# Calculated minimum direct gaps of crystals that contain germanium

This table holds the minimum direct gaps that I calculated for 13 crystals that contain germanium. The calculations were done with HSE06 in the unnamed code. For the structures, I used those obtained earlier by relaxation with r2SCAN. The mean atomic mass is not a result of the calculations. It follows directly from the formula.

| crystal | structure | mean atomic mass (u) | minimum direct gap (eV) |
|---|---|---|---|
| Sc2Ge2O7 | C2/m | 31.6 | 6.364 |
| TiGeO4 | I4_1/a | 30.7 | 4.346 |
| SiGe | R-3m | 50.4 | 1.202 |
| Si3GeO8 | Cmmm | 23.7 | 6.152 |
| GeN2 | Pa-3 | 33.5 | 4.372 |
| GeC | R3m | 42.3 | 4.321 |
| SiGeSn2O8 | Cmmm | 38.8 | 3.452 |
| Ba2SiGeO6 | Fm-3m | 47.1 | 1.813 |
| Ca2SiGeO6 | Fm-3m | 27.7 | 4.066 |
| SiGe3O8 | Pmmm | 31.2 | 4.415 |
| SiGe3 | P3m1 | 61.5 | 0.666 |
| Si7Ge | R3m | 33.7 | 1.987 |
| Lu2GeTe | I-42d | 137.5 | 0.920 |

The largest minimum direct gap in the table belongs to Sc2Ge2O7 (6.364 eV), the smallest to SiGe3 (0.666 eV). Sorting by mean atomic mass shows a tendency: the crystals with a higher mean atomic mass mostly have a smaller minimum direct gap. This does not hold for Sc2Ge2O7 and Ca2SiGeO6. Although Sc2Ge2O7 has the higher mean atomic mass (31.6 u against 27.7 u), its minimum direct gap of 6.364 eV is larger than that of Ca2SiGeO6, 4.066 eV. I obtain almost equal mean atomic masses for GeN2 and Si7Ge, 33.5 u and 33.7 u, yet a minimum direct gap of 4.372 eV for GeN2 and 1.987 eV for Si7Ge. For the 7 crystals that contain oxygen, the minimum direct gap averages 4.373 eV. For all other crystals in the table it averages 2.245 eV.